Data set: band gaps of crystals of space group P-4m2

What follows is a table of band gaps for 11 crystals of space group P-4m2, computed with VASP 6.6.1 at the TASK level. The calculations start from crystal structures that had previously been relaxed with r2SCAN. No calculation is needed for the mean atomic mass, which is obtained from the composition given by the formula.

```
crystal,band gap (eV),mean atomic mass (u)
In2BiSb,0.000,140
In2BiAs,0.000,128
CdSnSb2,0.000,119
GaInBiAs,0.000,117
AlGa2InAs4,1.453,73
CdGeP2,0.475,62
GaInP2,2.055,62
ScGa5N6,2.811,40
MgGeP2,1.080,40
GaAlN2,4.119,31
ScAl5N6,3.773,22
```

Splitting the table into the 3 crystals that contain nitrogen and all others gives mean band gaps of 3.568 eV and 0.633 eV, respectively. The band gaps and mean atomic masses in the table broadly move in opposite directions, so that a crystal with a larger band gap usually has a lower mean atomic mass. An example that runs the other way is GaInP2, whose band gap of 2.055 eV is larger than the 1.080 eV of MgGeP2, while its mean atomic mass, 62 u, is higher than the 40 u found for MgGeP2.